Mean nearest-neighbour distance, density and band gap for a set of crystals of four elements

The mean nearest-neighbour distance, density and band gap given here for 11 crystals of four elements are calculated values, obtained with PW91 in GPAW 26.7.0. The mean atomic mass listed in the table is obtained from the formula alone.

| crystal | structure | mean nearest-neighbour distance (Å) | mean atomic mass (u) | density (g/cm³) | band gap (eV) |
|---|---|---|---|---|---|
| KNaTa2O6 | R3 | 2.0586 | 52.00 | 5.9 | 4.480 |
| ScAlCu2O4 | P-3m1 | 1.9079 | 32.88 | 4.7 | 1.796 |
| Al3InAs3P | Amm2 | 2.4528 | 56.44 | 3.9 | 1.357 |
| LiNiBrO6 | P312 | 1.8874 | 26.84 | 4.1 | 0.976 |
| Na2YTe2F | Cmmm | 2.7360 | 68.18 | 3.9 | 0.951 |
| HfSnTe2Se2 | C2 | 2.6166 | 118.39 | 5.2 | 0.430 |
| ScGeSbTe4 | I-4m2 | 2.9535 | 107.11 | 5.7 | 0.000 |
| AlGaIn2Se6 | P-6m2 | 2.6034 | 80.02 | 5.2 | 0.000 |
| InCuAuSb | P3m1 | 2.7161 | 124.27 | 9.6 | 0.000 |
| InAuPdSb | P3m1 | 2.7887 | 134.99 | 10.2 | 0.000 |
| Ga6Sb3AsP2 | Pm | 2.5065 | 76.71 | 4.9 | 0.000 |

The mean nearest-neighbour distance ranges from 1.8874 Å for LiNiBrO6 to 2.9535 Å for ScGeSbTe4. As a rule, crystals whose mean atomic mass is higher also have a larger mean nearest-neighbour distance. The tendency is not followed by HfSnTe2Se2 and Na2YTe2F. Although the mean atomic mass of HfSnTe2Se2 is higher (118.39 u against 68.18 u), its mean nearest-neighbour distance is smaller than that of Na2YTe2F (2.6166 Å against 2.7360 Å). InCuAuSb and ScGeSbTe4 constitute a further case that runs counter to the tendency. The mean atomic mass is higher for InCuAuSb, at 124.27 u versus 107.11 u, whereas the mean nearest-neighbour distance is smaller for InCuAuSb (2.7161 Å) than for ScGeSbTe4 (2.9535 Å).